**Overview of outward shift of the neighbours, defect formation energy and maximum shift of a host atom for rubidium vacancies**

You'll find 9 rubidium vacancies listed below together with their outward shift of the neighbours, defect formation energy and maximum shift of a host atom, each calculated with SevenNet-0 using SevenNet.

| crystal | crystal structure | defect | mean outward shift of neighbours (Å) | defect formation energy (eV) | max. shift of a host atom (Å) |
|---|---|---|---|---|---|
| Rb6AsP | P-6m2 | Rb vacancy (next to 1 As, 3 P and 7 Rb), cell of 23 atoms | −0.14 | 0.1 | 0.6 |
| Rb3Bi | P6_3/mmc | Rb vacancy (11-fold site), cell of 23 atoms | −0.11 | 0.4 | 0.4 |
| RbAuSe | Cmcm | Rb vacancy, +1.6% biaxial strain in the (100) plane, cell of 23 atoms | −0.04 | 1.8 | 0.4 |
| Rb4TeS | R-3m | Rb vacancy (4-fold site), cell of 23 atoms | 0.07 | 1.9 | 0.4 |
| RbLaS2 | R-3m | Rb vacancy, cell of 27 atoms | 0.05 | 2.2 | 0.1 |
| CsRbI2 | R-3m | Rb vacancy, cell of 27 atoms | 0.26 | 2.4 | 0.3 |
| RbClO3 | R3m | Rb vacancy, cell of 34 atoms | 0.21 | 3.8 | 0.3 |
| RbMgF3 | cubic perovskite | Rb vacancy, cell of 39 atoms | 0.04 | 4.9 | 0.1 |
| Rb2SnF6 | P-3 | Rb vacancy, cell of 26 atoms | 0.10 | 5.3 | 0.2 |

The outward shift of the neighbours ranges from −0.14 Å for the Rb vacancy in Rb6AsP up to 0.26 Å for the Rb vacancy in CsRbI2. In most cases a larger outward shift of the neighbours goes with a higher defect formation energy, although there are exceptions.

The Rb vacancy in Rb4TeS goes against this: its outward shift of the neighbours is larger than that of the Rb vacancy in RbMgF3 (0.07 Å against 0.04 Å), yet its defect formation energy is lower (1.9 eV against 4.9 eV). Likewise, the Rb vacancy in CsRbI2 has an outward shift of the neighbours of 0.26 Å and the Rb vacancy in Rb2SnF6 one of 0.10 Å, so the outward shift of the neighbours of the Rb vacancy in CsRbI2 is larger. Even so, the defect formation energy of the Rb vacancy in CsRbI2 (2.4 eV) is lower than that of the Rb vacancy in Rb2SnF6 (5.3 eV).